# Crystals that contain germanium: median optical transition energy and refractive index at 589 nm

We compute the median optical transition energy and refractive index at 589 nm of 7 crystals that contain germanium with HSE06+BSE, using VASP, and collect the results in the table. The crystal structures stem from an earlier HSE06 relaxation.

| crystal | structure | median optical transition energy (eV) | refractive index at 589 nm |
|---|---|---|---|
| Sc2Ge2O7 | C2/m | 8.17 | 2.00 |
| SiGe6O8 | F-43m | 6.22 | 2.25 |
| GeSiO3 | cubic perovskite | 5.81 | 2.72 |
| GeSnO3 | cubic perovskite | 4.77 | 2.80 |
| HfGeO3 | cubic perovskite | 4.78 | 3.01 |
| ZrGeO3 | cubic perovskite | 4.72 | 3.08 |
| TiGeO3 | cubic perovskite | 4.92 | 3.18 |

The table places Sc2Ge2O7 at the top in median optical transition energy, with 8.17 eV, and ZrGeO3 at the bottom, with 4.72 eV. Where the refractive index at 589 nm is higher, the median optical transition energy is usually lower. TiGeO3 and GeSnO3 run against this tendency: TiGeO3 has the higher refractive index at 589 nm of the two (3.18 against 2.80), yet its median optical transition energy, 4.92 eV, is higher than that of GeSnO3, 4.77 eV. Stepping down the group, as in TiGeO3 4.92 eV, ZrGeO3 4.72 eV, HfGeO3 4.78 eV, gives no consistent change in the median optical transition energy.